### Table of minimum direct gap and density: crystals of space group P3m1

Below are 12 crystals of space group P3m1. Their minimum direct gap and density come from r2SCAN+rVV10 calculations run in VASP 6.6.1. The column for mean atomic mass is taken from the formula alone.

| crystal | mean atomic mass (u) | minimum direct gap (eV) | density (g/cm³) |
|---|---|---|---|
| ScGaN2 | 35.67 | 2.6 | 4.60 |
| AlIn2P3 | 58.26 | 1.7 | 4.09 |
| Al2GaAs3 | 58.08 | 1.6 | 4.25 |
| WMoSe3S | 91.46 | 1.5 | 7.58 |
| Hf4SeS7 | 84.78 | 1.4 | 6.21 |
| BePbS2 | 70.08 | 1.1 | 5.21 |
| GaInP2 | 61.62 | 1.0 | 4.50 |
| Zr2SeS3 | 59.60 | 1.0 | 4.22 |
| In4Se3S | 91.03 | 0.9 | 5.25 |
| MgGeN2 | 31.24 | 0.6 | 4.35 |
| W4TeSe5S2 | 110.16 | 0.5 | 8.91 |
| SiGe3 | 61.49 | 0.3 | 4.65 |

- In most cases a crystal whose density is higher than another's also has a mean atomic mass that is higher.
- Compare ScGaN2 and Zr2SeS3: the density is 4.60 g/cm³ for ScGaN2 and 4.22 g/cm³ for Zr2SeS3, while the mean atomic mass is 35.67 u and 59.60 u. So here the higher density goes with the lower mean atomic mass.
- Zr2SeS3 has the heavier atoms but still the lower density. This follows from the larger volume per atom in Zr2SeS3: 23.47 Å³, against 12.88 Å³ in ScGaN2. Density is mean atomic mass over volume per atom, and the volume difference outweighs the mass difference.
- Taking only the 5 crystals that contain selenium, the mean density comes to 6.43 g/cm³, against 4.52 g/cm³ for the remaining ones.